# A look at band gap and net spin moment per atom in crystals of space group Imm2 that contain oxygen

For 11 crystals of space group Imm2 that contain oxygen, we calculated the band gap and net spin moment per atom with PBE, using CP2K 2026.2, and gathered the results in the table. The atomic positions and cell shapes come from an earlier relaxation with PBEsol. The average atomic mass comes from the chemical formula rather than from the calculations.

| crystal | band gap (eV) | net moment per atom (μB) | mean atomic mass (u) |
|---|---|---|---|
| Zn2CuO3 | 0.00 | 0.00 | 40.4 |
| KCrSbO3 | 0.00 | 0.50 | 43.5 |
| KCrBiO3 | 0.00 | 0.49 | 58.0 |
| BaSrRu2O6 | 0.00 | 0.00 | 52.3 |
| BaSrNiO3 | 0.00 | 0.02 | 55.3 |
| KYCrO3 | 0.00 | 0.53 | 38.0 |
| Mg2Cu2SiGeO8 | 0.56 | 0.14 | 28.9 |
| TaNbFe2O8 | 0.56 | 0.83 | 42.8 |
| Mg2Cu3O5 | 0.65 | 0.30 | 31.9 |
| TaNbCr2O8 | 0.96 | 0.50 | 42.2 |
| TiZn2Ni2SiO8 | 1.31 | 0.29 | 32.3 |

There is no clear trend linking net spin moment per atom and band gap among these crystals. Among the 4 crystals that contain chromium, the mean net spin moment per atom is 0.51 μB. The remaining crystals average 0.23 μB. Band gaps calculated with PBE usually come out smaller than measured ones.